# Table of defect formation energy, gap between filled and empty levels and outward shift of the neighbours for silicon vacancies in crystals that contain carbon

The table holds the defect formation energy, gap between filled and empty levels and outward shift of the neighbours of 14 silicon vacancies in crystals that contain carbon. All values are my own calculations with r2SCAN, run in VASP 6.6.1.

```
crystal     crystal structure                                      defect  defect formation energy (eV)  gap between filled and empty levels (eV)  mean outward shift of neighbours (Å)
Si2PbC3                  P3m1  Si vacancy (site 1 of 4), cell of 35 atoms                          2.89                                     0.000                                 -0.76
Si6Ge5C                    Cm  Si vacancy (site 3 of 4), cell of 35 atoms                          2.16                                     0.000                                 -0.29
Si5SnC6                    Cm  Si vacancy (site 1 of 5), cell of 35 atoms                          7.40                                     0.019                                 -0.01
Si6GeC5                  P31m  Si vacancy (site 3 of 3), cell of 35 atoms                          3.08                                     0.054                                  0.06
TiSi4C5                    Cm  Si vacancy (site 4 of 4), cell of 29 atoms                          7.85                                     0.000                                  0.24
SiC                      P3m1  Si vacancy (site 2 of 5), cell of 39 atoms                          7.19                                     0.543                                  0.26
Si5GeC6                  P3m1  Si vacancy (site 3 of 5), cell of 47 atoms                          7.30                                     0.498                                  0.27
Hf2Si3C5                 P3m1  Si vacancy (site 3 of 3), cell of 29 atoms                          6.83                                     0.000                                  0.28
HfTi2Si3C6               P31m                Si vacancy, cell of 35 atoms                          7.25                                     0.191                                  0.30
Si7SnC8                    Pm  Si vacancy (site 5 of 7), cell of 31 atoms                          6.66                                     0.512                                  0.32
HfSiC2                   P3m1  Si vacancy (site 1 of 3), cell of 35 atoms                          6.69                                     0.000                                  0.38
SiSnC2                  P-4m2                Si vacancy, cell of 31 atoms                          7.27                                     0.000                                  0.42
Ti2Si3C5                 P3m1  Si vacancy (site 1 of 3), cell of 29 atoms                          7.24                                     0.000                                  0.42
Si8Ge7C                    C2  Si vacancy (site 3 of 4), cell of 31 atoms                          2.88                                     0.000                                  0.48
```

Of all entries, the Si vacancy in TiSi4C5 comes out with the highest defect formation energy (7.85 eV), while the Si vacancy in Si6Ge5C has the lowest (2.16 eV). In this set the gap between filled and empty levels does not follow the defect formation energy in any clear way.